**Films with (11-20) faces compared by ionisation energy, electron affinity and surface energy**

For 7 films with (11-20) faces, the table gives ionisation energy, electron affinity and surface energy. The values come from PBEsol calculations that I run in VASP 6.6.1.

```
crystal            crystal structure    film  ionisation energy (eV)  electron affinity (eV)  surface energy (J/m²)
Ga2InAs2P(11-20)                P3m1   4.0 Å                   5.337                     3.7                  0.499
LiAlS2(11-20)                   P3m1   7.5 Å                   6.182                     3.5                  0.343
MgTe(11-20)                 wurtzite  13.7 Å                   5.914                     3.3                  0.336
ZnHgS2(11-20)                   P3m1   7.9 Å                   5.920                     4.4                  0.246
Li4CuAuSb2(11-20)                R3m   4.5 Å                   3.092                     3.0                  0.539
YScInN3(11-20)                  P3m1   6.6 Å                   3.839                     2.9                  2.032
In2SbAs(11-20)                   R3m   6.7 Å                   4.756                     4.5                  0.488
```

As a rule, though not a strict one, a crystal with a higher ionisation energy has a lower surface energy. Compare Ga2InAs2P(11-20) with In2SbAs(11-20). The ionisation energy is 5.337 eV for Ga2InAs2P(11-20) and 4.756 eV for In2SbAs(11-20). The surface energy is 0.499 J/m² and 0.488 J/m². So Ga2InAs2P(11-20) has the higher ionisation energy and yet the higher surface energy. The surface energy ranges from 0.246 J/m² for ZnHgS2(11-20) up to 2.032 J/m² for YScInN3(11-20).